Table: density of states near the Fermi level, formation energy and volume per atom of crystals that contain antimony

We ran PBEsol calculations in VASP 6.6.1 for 8 crystals that contain antimony. The table gives the resulting density of states near the Fermi level, formation energy and volume per atom for each of them.

```
crystal      structure  DOS within 0.2 eV of the Fermi level (states/eV per atom)  formation energy (eV/atom)  volume per atom (Å³)
SnSbO4           I-4m2                                                      0.198                       -1.49                14.540
SnBiSbSe4          R3m                                                      0.314                       -0.15                25.881
Al2Ga3Sb3N2       Imm2                                                      0.157                       -0.11                20.124
Al3Sb2N          I-4m2                                                      0.207                       -0.11                20.880
InGeSbTe4        I-4m2                                                      0.390                       -0.06                30.105
Ga2Sb3As2P3        R3m                                                      0.240                        0.09                26.630
CrSb2             Pnnm                                                      0.551                        0.10                21.365
AlBSbAs           Pmm2                                                      0.074                        0.19                20.611
```

Crystals with a larger volume per atom mostly have a higher density of states near the Fermi level as well. An exception: Ga2Sb3As2P3 has a volume per atom of 26.630 Å³ and CrSb2 one of 21.365 Å³, so the volume per atom of Ga2Sb3As2P3 is larger. Even so, the density of states near the Fermi level of Ga2Sb3As2P3 (0.240 states/eV per atom) is lower than that of CrSb2 (0.551 states/eV per atom). The highest density of states near the Fermi level in the table belongs to CrSb2, with 0.551 states/eV per atom, and the lowest to AlBSbAs, with 0.074 states/eV per atom. If you take only the 3 crystals that contain aluminium, the mean density of states near the Fermi level is 0.146 states/eV per atom, compared with 0.339 states/eV per atom for the rest.